Comparing crystals that contain platinum by volume per atom, Debye temperature and Young's modulus

None of the numbers below were measured. The volume per atom, Debye temperature and Young's modulus of these 8 crystals that contain platinum were calculated with MACE-MPA-0 in MACE 0.3.16.

| crystal | volume per atom (Å³) | elastic Debye temperature (K) | Young's modulus (GPa) |
|---|---|---|---|
| CoPtB (Ima2) | 10.57 | 297.3 | 146 |
| Co8Pt (I4/mmm) | 11.55 | 472.9 | 282 |
| FeCo3Ni3Pt (P4mm) | 11.79 | 442.3 | 252 |
| Fe2Co2NiPt (Amm2) | 12.23 | 393.4 | 212 |
| Ti2Co3Pt2Ir (C2/m) | 13.62 | 430.5 | 320 |
| PtIrSi (Pm) | 14.41 | 227.4 | 121 |
| Pt4SbP7 (R3) | 16.82 | 406.9 | 232 |
| ThPt3 (P6_3/mmc) | 19.19 | 221.3 | 150 |

Crystals with a higher Young's modulus tend to have a higher Debye temperature as well, though not in every case. Not every crystal fits. Ti2Co3Pt2Ir has a Young's modulus of 320 GPa and Co8Pt one of 282 GPa, so the Young's modulus of Ti2Co3Pt2Ir is higher. Yet the Debye temperature of Ti2Co3Pt2Ir is lower: 430.5 K against 472.9 K.

On average, the Debye temperature is 407.3 K for the 5 crystals that contain cobalt and 285.2 K for the others. Of all the crystals here, Co8Pt has the highest Debye temperature (472.9 K) and ThPt3 the lowest (221.3 K).

Calculations like these cannot tell us whether all of these crystals can actually be made, and some of them exist only on paper.